# Effective electron mass, mean nearest-neighbour distance and density of crystals of three elements

The table below gives the effective electron mass, mean nearest-neighbour distance and density of 11 crystals of three elements. All values were obtained from vdW-DF calculations carried out in SIESTA 5.4.2.

\begin{tabular}{lrrr}
\hline
crystal & electron mass (mₑ) & mean nearest-neighbour distance (Å) & density (g/cm³) \\
\hline
Si2N2O (Cmc2\_1) & 0.59 & 1.69 & 2.7 \\
Hf2CN4 (P-3m1) & 0.99 & 1.75 & 7.9 \\
NaReO4 (I4\_1/amd) & 3.14 & 1.86 & 4.3 \\
HfWO5 (Cc) & 2.34 & 1.88 & 8.1 \\
LiTaO3 (R3c) & 1.24 & 1.96 & 7.0 \\
CaTiO3 (cubic perovskite) & 0.59 & 2.12 & 3.8 \\
SrTiO3 (cubic perovskite) & 0.61 & 2.15 & 4.8 \\
KTaO3 (cubic perovskite) & 0.42 & 2.19 & 6.7 \\
CaHfO3 (cubic perovskite) & 0.54 & 2.24 & 6.3 \\
GaInP2 (P3m1) & 0.04 & 2.50 & 4.1 \\
LaAuS2 (Pnnm) & 0.48 & 2.54 & 6.1 \\
\hline
\end{tabular}

The mean nearest-neighbour distance broadly decreases as the effective electron mass increases across the table. This tendency is not without exceptions. LiTaO3 has a larger effective electron mass than Si2N2O (1.24 mₑ against 0.59 mₑ), yet its mean nearest-neighbour distance is larger (1.96 Å against 1.69 Å).